### Longitudinal speed of sound, elastic constant C11 and Poisson's ratio of crystals that contain scandium

For 6 crystals that contain scandium, the longitudinal speed of sound, elastic constant C11 and Poisson's ratio were calculated with r2SCAN+SOC using VASP, and the results are collected in the table.

```
crystal,structure,longitudinal speed of sound (km/s),C11 (GPa),Poisson's ratio
Sc2AlGaN4,P4/mmm,9.45,466.8,0.20
Sc2AlInN4,P4/mmm,8.57,427.2,0.21
ScN,rock salt,10.15,423.1,0.19
ScF3,ReO3 type,7.83,260.0,0.31
ScAl3,Cu3Au type,8.03,193.2,0.18
ScIn3,Cu3Au type,3.70,102.1,0.33
```

Of the crystals in the table, Sc2AlGaN4 had the highest elastic constant C11, at 466.8 GPa, and ScIn3 the lowest elastic constant C11, at 102.1 GPa. On the whole, the elastic constant C11 was higher where the longitudinal speed of sound was higher, although the tendency was not strict. The tendency did not hold for ScN and Sc2AlGaN4. Although the longitudinal speed of sound of ScN was higher (10.15 km/s, compared with 9.45 km/s), its elastic constant C11 came out lower (423.1 GPa, compared with 466.8 GPa). Among the crystals in the table, 3 contain nitrogen. Their mean elastic constant C11 came to 439.0 GPa, while the remaining crystals averaged 185.1 GPa.